**Crystals that contain molybdenum: formation energy, density and mean nearest-neighbour distance**

For 13 crystals that contain molybdenum, we worked out the formation energy, density and mean nearest-neighbour distance. The method was LDA, and the program was SIESTA 5.4.2. The table shows the values. Unlike the other columns, the mean atomic mass is not calculated. It is taken from the formula.

```
crystal            mean atomic mass (u)  formation energy (eV/atom)  density (g/cm³)  mean nearest-neighbour distance (Å)
CuIrMo2 (Pmm2)                    111.9                       -0.06            13.53                                 2.66
NbMo (Imm2)                        94.4                       -0.11             9.76                                 2.72
VWMo2Te8 (P3m1)                   120.6                       -0.18             8.29                                 2.71
Mo3PC2 (R32)                       57.1                       -0.21             8.30                                 2.23
TaNbMo2As8 (P1)                    88.8                       -0.40             8.64                                 2.57
ReW2MoSe8 (Pm)                    106.8                       -0.44             8.80                                 2.53
ReWMo2Se8 (Pmm2)                   99.5                       -0.53             8.52                                 2.52
Nb2Mo2Se7S (P3m1)                  80.2                       -0.83             6.67                                 2.54
Mo6PbS8 (R-3)                      69.3                       -0.93             6.44                                 2.41
CaMo6S8 (R-3)                      58.2                       -1.16             5.54                                 2.41
TiMoN (P3m1)                       52.6                       -1.29             7.41                                 2.06
Ti3V2MoN6 (Pmm2)                   35.5                       -1.87             6.55                                 2.05
NbWMo2O8 (P1)                      49.7                       -2.46             7.49                                 2.01
```

The mean atomic mass and the mean nearest-neighbour distance tend to rise together. A crystal with a higher mean atomic mass usually has a larger mean nearest-neighbour distance too. CuIrMo2 does not fit the trend when compared with NbMo. It has the higher mean atomic mass of the two (111.9 u and 94.4 u). However, its mean nearest-neighbour distance is smaller (2.66 Å and 2.72 Å). The largest mean nearest-neighbour distance belongs to NbMo, with 2.72 Å. The smallest mean nearest-neighbour distance belongs to NbWMo2O8, with 2.01 Å.